## Computed longitudinal speed of sound and Young's modulus of crystals of space group Cmcm

The table below lists longitudinal speed of sound and Young's modulus for 6 crystals of space group Cmcm, all calculated with PBEsol in the unnamed plane-wave code.

```
crystal  longitudinal speed of sound (km/s)  Young's modulus (GPa)
KAg2I3                                2.109                     16
Ca2AuN                                4.233                     90
CsAg2I3                               1.880                     14
Zr3AlN                                6.615                    230
ThAl4Co                               5.601                    166
RbAg2I3                               2.020                     15
```

The Young's modulus is highest for Zr3AlN, at 230 GPa, and lowest for CsAg2I3, at 14 GPa. If you order the table by longitudinal speed of sound, it is also ordered by Young's modulus, without exception. Crystals that contain iodine (3 of them) average 15 GPa in Young's modulus, compared with 162 GPa for the remainder.